The formation energy, minimum optical phonon frequency and volume per atom of crystals that contain indium

For 9 crystals that contain indium, we collect here the formation energy, minimum optical phonon frequency and volume per atom as calculated with MACE-MPA-0 using MACE. The mean atomic mass is not a calculated result but follows directly from the chemical formula.

| crystal | mean atomic mass (u) | formation energy (eV/atom) | min. optical phonon at Γ (cm⁻¹) | volume per atom (Å³) |
|---|---|---|---|---|
| Sc8GaInN10 (P-1) | 34 | -1.5248 | 100.9 | 11.4 |
| InAlN2 (P4/mmm) | 42 | -0.2488 | -212.5 | 11.0 |
| In3BN4 (P3m1) | 51 | 0.2118 | -243.8 | 13.7 |
| Be3InSb2P (P-6m2) | 59 | 0.0830 | -259.0 | 19.8 |
| InTl2AgCl6 (P-3m1) | 84 | -1.0607 | -47.1 | 31.3 |
| AlInSbAs (P-4m2) | 85 | -0.2165 | 47.1 | 29.4 |
| InAuS2 (R-3m) | 94 | -0.3775 | 57.5 | 24.8 |
| ScInTe2Se (P2/m) | 99 | -0.7464 | -43.9 | 27.6 |
| In3Au5Se4 (C2/m) | 137 | -0.0643 | -53.0 | 27.9 |

In this set the minimum optical phonon frequency and the formation energy pull in opposite directions: where the minimum optical phonon frequency is higher, the formation energy is mostly lower. AlInSbAs does not fit this tendency: its minimum optical phonon frequency is higher than that of InTl2AgCl6 (47.1 cm⁻¹ against -47.1 cm⁻¹), yet its formation energy is higher (-0.2165 eV/atom against -1.0607 eV/atom).

Negative values in the phonon frequencies should be read as imaginary frequencies. Where they appear, the structure is not stable in this form.